The table below lists the maximum shift of a host atom, outward shift of the neighbours and defect formation energy of 12 point defects in crystals that contain nitrogen, all of which were calculated with PET-OMat-S in UPET.

| crystal | crystal structure | defect | max. shift of a host atom (Å) | mean outward shift of neighbours (Å) | defect formation energy (eV) |
|---|---|---|---|---|---|
| YScInN3 | P3m1 | Y-on-In antisite, cell of 24 atoms | 0.036 | 0.013 | -3.929 |
| WMoN2 | P6_3/mmc | Mo-on-W antisite, cell of 32 atoms | 0.015 | 0.008 | -0.554 |
| Ti3CN2 | P-3m1 | N vacancy, cell of 23 atoms | 0.069 | 0.064 | 2.747 |
| Hf2Ti5N7 | C2/m | Hf vacancy, cell of 27 atoms | 0.183 | 0.065 | 3.246 |
| Zr4HfC2N3 | Cm | N vacancy (site 3 of 3), cell of 29 atoms | 0.089 | 0.071 | 3.350 |
| ScAlGaInN4 | P2/m | In-on-Al antisite, cell of 32 atoms | 0.136 | 0.127 | 3.362 |
| Hf2CN | R-3m | N vacancy, cell of 27 atoms | 0.062 | 0.059 | 3.454 |
| GaAlN2 | P-4m2 | N vacancy (next to 2 Al and 2 Ga), cell of 31 atoms | 0.074 | -0.028 | 3.477 |
| Sc6InN7 | Immm | In-on-Sc antisite (site 3 of 3), cell of 28 atoms | 0.077 | 0.056 | 4.572 |
| Ti5SnN6 | C2/m | Sn-on-Ti antisite (site 2 of 3), cell of 24 atoms | 0.141 | 0.012 | 6.524 |
| AlGa6InN8 | P-42m | Ga vacancy (site 2 of 3), cell of 31 atoms | 0.322 | 0.280 | 6.851 |
| ScInN2 | Cm | Sc vacancy (site 2 of 3), cell of 35 atoms | 0.333 | 0.226 | 9.902 |

Crystals with a higher defect formation energy tend to have a larger maximum shift of a host atom as well, although the trend is not strict. Not all crystals follow the trend, as the N vacancy in GaAlN2 and the Hf vacancy in Hf2Ti5N7 show. The defect formation energy is higher for the N vacancy in GaAlN2 (3.477 eV versus 3.246 eV), but the maximum shift of a host atom of the N vacancy in GaAlN2, 0.074 Å, is smaller than that of the Hf vacancy in Hf2Ti5N7, 0.183 Å. The maximum shift of a host atom of the Sc vacancy in ScInN2, 0.333 Å, is the largest in the set, whereas that of the Mo-on-W antisite in WMoN2, 0.015 Å, is the smallest. Averaged over the 5 crystals that contain indium, the maximum shift of a host atom comes to 0.181 Å, compared with 0.090 Å for the others.

Energies of the defects are given for neutral defects and for exchange of atoms with the pure elements.